# Table of maximum gap near the Fermi level and maximum atomic spin moment for point defects in crystals that contain oxygen

I ran PBE0 calculations in VASP for 10 point defects in crystals that contain oxygen, and the table gives their maximum gap near the Fermi level and maximum atomic spin moment. For the structures, I used the result of a relaxation with PBEsol done before these runs.

```
crystal     crystal structure                                                                 defect  max. gap near the Fermi level (eV)  max. spin moment of an atom (μB)
Sc2O3                    R-3c                                                                 25% Sn                                 2.7                              0.36
TiO2                 P4_2/mnm                                              P-doped, cell of 24 atoms                                 2.6                              0.38
ZnIn4CdO8               F-43m                                           In vacancy, cell of 27 atoms                                 0.8                              0.51
HfO2                   P2_1/c                                                                12.5% N                                 2.9                              0.51
Sr2HfTiO6                I4/m                                                                16.7% N                                 2.0                              0.57
BaSrTi2O6                Amm2                                                                8.33% N                                 1.7                              0.58
Ba3Hf2SnO9             P4/mmm                                                                11.1% N                                 2.6                              0.61
HfTi3O8                  P2/m                             Ti vacancy (site 1 of 2), cell of 23 atoms                                 2.4                              0.62
ZnCr2O4                spinel                                           Cr vacancy, cell of 27 atoms                                 1.6                              2.90
MnO                      R-3m  O vacancy, −3.6% biaxial strain in the (0001) plane, cell of 27 atoms                                 3.2                              4.50
```

Of the crystals in the table, the O vacancy in MnO has the largest maximum atomic spin moment, at 4.50 μB, and Sc2O3 with 25% Sn has the smallest maximum atomic spin moment, at 0.36 μB. Across the table, the maximum atomic spin moment and the maximum gap near the Fermi level vary without a clear pattern between them.